Here we list Poisson's ratio, bulk modulus and Debye temperature for 7 crystals of three elements. The calculations used SevenNet-l3i5 and were run in SevenNet 0.13.0. The mean atomic mass is not a calculated result. It follows from the formula.

| crystal | structure | Poisson's ratio | mean atomic mass (u) | bulk modulus (GPa) | elastic Debye temperature (K) |
|---|---|---|---|---|---|
| MnCdS2 | P-3m1 | 0.423 | 57.87 | 71.3 | 192 |
| Pd2SiGe | Pmn2_1 | 0.398 | 78.39 | 136.6 | 256 |
| AlGaCu | half-Heusler | 0.378 | 53.42 | 89.8 | 277 |
| YNiSb | half-Heusler | 0.348 | 89.79 | 101.9 | 268 |
| Si2Ge3C | I-4m2 | 0.336 | 47.68 | 90.5 | 352 |
| Rb3As5O9 | P31m | 0.312 | 45.59 | 13.7 | 156 |
| ZrHf3O8 | P2_1 | 0.308 | 62.89 | 214.2 | 478 |

Sorting by bulk modulus roughly sorts by Debye temperature too. Crystals with a higher bulk modulus mostly have a higher Debye temperature. Pd2SiGe is an exception. Its bulk modulus is higher than that of AlGaCu (136.6 GPa against 89.8 GPa). Yet its Debye temperature is lower: 256 K against 277 K.